# Computed work function and density of states near the Fermi level of films with (10-10) faces

The values of work function and density of states near the Fermi level in the table come from LDA calculations in CP2K 2026.2 on 10 films with (10-10) faces.

```json
[
  {"crystal": "Zn3Ag2(10-10)", "crystal structure": "–", "film": "12 Å, Ag at the surface", "work function (eV)": 5.16, "DOS within 0.2 eV of the Fermi level (states/eV per atom)": 0.3},
  {"crystal": "Co2NiSi6(10-10)", "crystal structure": "P-3m1", "film": "6.5 Å", "work function (eV)": 5.00, "DOS within 0.2 eV of the Fermi level (states/eV per atom)": 0.5},
  {"crystal": "NiTe(10-10)", "crystal structure": "–", "film": "14 Å, Te at the surface", "work function (eV)": 4.75, "DOS within 0.2 eV of the Fermi level (states/eV per atom)": 0.6},
  {"crystal": "NiSb(10-10)", "crystal structure": "NiAs type", "film": "13.6 Å", "work function (eV)": 4.69, "DOS within 0.2 eV of the Fermi level (states/eV per atom)": 0.6},
  {"crystal": "CoSn(10-10)", "crystal structure": "P6/mmm", "film": "6.0 Å", "work function (eV)": 4.53, "DOS within 0.2 eV of the Fermi level (states/eV per atom)": 1.0},
  {"crystal": "GaCdNiSn(10-10)", "crystal structure": "–", "film": "7 Å, Ga at the surface", "work function (eV)": 4.28, "DOS within 0.2 eV of the Fermi level (states/eV per atom)": 0.4},
  {"crystal": "Zn3Ga2(10-10)", "crystal structure": "–", "film": "12 Å, Ga at the surface", "work function (eV)": 4.15, "DOS within 0.2 eV of the Fermi level (states/eV per atom)": 0.3},
  {"crystal": "ZrN(10-10)", "crystal structure": "NiAs type", "film": "11.0 Å", "work function (eV)": 3.61, "DOS within 0.2 eV of the Fermi level (states/eV per atom)": 0.4},
  {"crystal": "RbC8(10-10)", "crystal structure": "P6/mmm", "film": "12.9 Å", "work function (eV)": 3.33, "DOS within 0.2 eV of the Fermi level (states/eV per atom)": 0.5},
  {"crystal": "La(10-10)", "crystal structure": "–", "film": "10 Å, La at the surface", "work function (eV)": 3.19, "DOS within 0.2 eV of the Fermi level (states/eV per atom)": 1.7}
]
```

The work function does not follow the density of states near the Fermi level in any clear way here.